The table lists the mean nearest-neighbour distance, band gap and density of 17 crystals that contain oxygen, calculated with rev-vdW-DF2 in Quantum ESPRESSO. Unlike the other columns, the mean atomic mass is fixed by the formula and was not calculated.

| crystal | mean nearest-neighbour distance (Å) | band gap (eV) | mean atomic mass (u) | density (g/cm³) |
|---|---|---|---|---|
| Sn4Te2Se3S2O (Pm) | 2.5905 | 0.00 | 87.26 | 5.7 |
| PtTeO (P3m1) | 2.4241 | 0.00 | 112.89 | 11.3 |
| SnO (zinc blende) | 2.3587 | 0.00 | 67.35 | 5.5 |
| IrTeO (P3m1) | 2.3541 | 0.00 | 111.94 | 10.9 |
| Ge2Bi2O5 (P-3m1) | 2.3414 | 0.00 | 71.47 | 7.7 |
| WSO (P-6m2) | 2.2392 | 0.00 | 77.30 | 8.8 |
| IrSO (P3m1) | 2.1913 | 0.00 | 80.09 | 9.3 |
| SrSnO2 (P2_1/m) | 2.1554 | 1.72 | 59.58 | 4.9 |
| ZnSnPb2O5 (P3m1) | 2.1532 | 0.00 | 75.39 | 7.8 |
| TiZnPbO4 (I4mm) | 2.0874 | 0.30 | 54.92 | 6.8 |
| ZnSnO2 (Pmma) | 2.0705 | 0.00 | 54.02 | 4.9 |
| LiInO2 (P4/mmm) | 2.0126 | 0.00 | 38.44 | 6.1 |
| MgO (P4/mmm) | 1.9955 | 1.83 | 20.15 | 2.1 |
| Al2CdSnO6 (P-3m1) | 1.9259 | 0.00 | 38.11 | 5.4 |
| MoTeO6 (Pmn2_1) | 1.8437 | 0.00 | 39.94 | 5.4 |
| WO2F2 (Pmc2_1) | 1.8159 | 2.25 | 50.77 | 4.3 |
| MoSO6 (Pmn2_1) | 1.6402 | 0.00 | 28.00 | 3.3 |

The mean nearest-neighbour distance ranges from 1.6402 Å for MoSO6 to 2.5905 Å for Sn4Te2Se3S2O. There is a broad tendency for the mean atomic mass and the mean nearest-neighbour distance to rise together, with some exceptions. Compare IrSO and SnO: the mean atomic mass is higher for IrSO (80.09 u as opposed to 67.35 u), yet the mean nearest-neighbour distance of IrSO is smaller, at 2.1913 Å against 2.3587 Å.